# Results for crystals that contain niobium, Debye temperature and Young's modulus

For 13 crystals that contain niobium I computed the Debye temperature and Young's modulus with r2SCAN in VASP 6.6.1, and the results are collected in the table below.

```
crystal       structure  elastic Debye temperature (K)  Young's modulus (GPa)
NbO               Pm-3m                         667.93                  396.8
NbFeP      half-Heusler                         556.71                  297.0
NbP             WC type                         564.86                  296.9
Rb2NbBiO6         Fm-3m                         543.89                  258.8
NbAs2              C2/m                         453.68                  235.0
NbFeSb     half-Heusler                         411.34                  228.8
BaCaNb2O6         Fm-3m                         546.73                  226.3
NbMo          CsCl type                         378.59                  210.7
Nb6BiSb            Pm-3                         353.39                  204.0
Ta2NbGe3          P-3m1                         338.60                  191.6
BaNbPO2          P4/mmm                         469.28                  190.9
Nb2O5              Pmmn                         492.57                  152.5
NbCu3Te4          I-42m                         163.48                   36.1
```

Crystals with a higher Debye temperature tend to have a higher Young's modulus as well, though the trend is not strict. The trend breaks for Nb2O5 relative to NbMo, where a higher Debye temperature (492.57 K rather than 378.59 K) comes with a Young's modulus that is lower, namely 152.5 GPa rather than 210.7 GPa.